Listed below are 10 oxygen interstitials with their density of states near the Fermi level and defect formation energy, all calculated with PBE+D3(BJ) in GPAW 26.7.0.

```
crystal,crystal structure,defect,DOS within 0.4 eV of the Fermi level (states/eV per atom),defect formation energy (eV)
TiS2,CdI2 type,"O interstitial, cell of 28 atoms",0.17,-0.22
NbW2MoSe8,Pmm2,"O interstitial, cell of 25 atoms",0.09,-0.32
NbWTeSe3,P3m1,"O interstitial, cell of 25 atoms",0.28,-0.71
TaTe2,C2/m,"O interstitial, cell of 28 atoms",0.38,-0.89
TaNbW2Se8,Pmm2,"O interstitial, cell of 25 atoms",0.25,-1.02
PtTe2,CdI2 type,"O interstitial, cell of 28 atoms",0.36,-0.03
NbMoSe4,P-6m2,"O interstitial, cell of 25 atoms",0.25,-0.65
NbWS4,P-6m2,"O interstitial, cell of 25 atoms",0.29,-0.18
ZrTe2,CdI2 type,"O interstitial, cell of 28 atoms",0.33,-2.00
TaS2,R-3m,"O interstitial, cell of 25 atoms",0.41,0.30
```

The O interstitial in TaS2 has the highest density of states near the Fermi level in the table, at 0.41 states/eV per atom, and the O interstitial in NbW2MoSe8 the lowest, at 0.09 states/eV per atom. Comparing defect formation energy with density of states near the Fermi level across the entries reveals no clear pattern. Splitting the table, the 4 crystals that contain selenium average 0.22 states/eV per atom in density of states near the Fermi level, while the others average 0.32 states/eV per atom. Neutral defects only, with energies for atoms exchanged with the pure elements.